# The estimated Vickers hardness and transverse speed of sound of crystals of three elements

The table below lists the estimated Vickers hardness and transverse speed of sound of 9 crystals of three elements. All values were calculated with SevenNet-0 in SevenNet.

```json
[
  {"crystal": "Si7GeC8", "structure": "P3m1", "estimated Vickers hardness (GPa)": 18.1, "transverse speed of sound (km/s)": 5.82},
  {"crystal": "Si5SnC6", "structure": "P3m1", "estimated Vickers hardness (GPa)": 15.5, "transverse speed of sound (km/s)": 5.08},
  {"crystal": "B2PN", "structure": "R3m", "estimated Vickers hardness (GPa)": 11.7, "transverse speed of sound (km/s)": 4.96},
  {"crystal": "Al4BP5", "structure": "Cm", "estimated Vickers hardness (GPa)": 5.6, "transverse speed of sound (km/s)": 3.92},
  {"crystal": "Al6P5N", "structure": "C222", "estimated Vickers hardness (GPa)": 5.4, "transverse speed of sound (km/s)": 3.83},
  {"crystal": "Ga5AsP4", "structure": "I-4m2", "estimated Vickers hardness (GPa)": 4.3, "transverse speed of sound (km/s)": 2.59},
  {"crystal": "Ga2InP3", "structure": "I-4m2", "estimated Vickers hardness (GPa)": 4.3, "transverse speed of sound (km/s)": 2.59},
  {"crystal": "GaBAs2", "structure": "I-42d", "estimated Vickers hardness (GPa)": 4.8, "transverse speed of sound (km/s)": 2.46},
  {"crystal": "Ga4As3P", "structure": "Amm2", "estimated Vickers hardness (GPa)": 4.3, "transverse speed of sound (km/s)": 2.43}
]
```

In this table, a higher estimated Vickers hardness mostly goes along with a higher transverse speed of sound. One exception is GaBAs2 compared with Ga5AsP4: its estimated Vickers hardness is higher, 4.8 GPa against 4.3 GPa, but its transverse speed of sound of 2.46 km/s is lower than the 2.59 km/s of Ga5AsP4. Taken together, the 4 crystals in the table that contain gallium have a mean transverse speed of sound of 2.52 km/s. For the other crystals, the mean is 4.72 km/s. The highest transverse speed of sound in the table belongs to Si7GeC8 (5.82 km/s), and the lowest to Ga4As3P (2.43 km/s).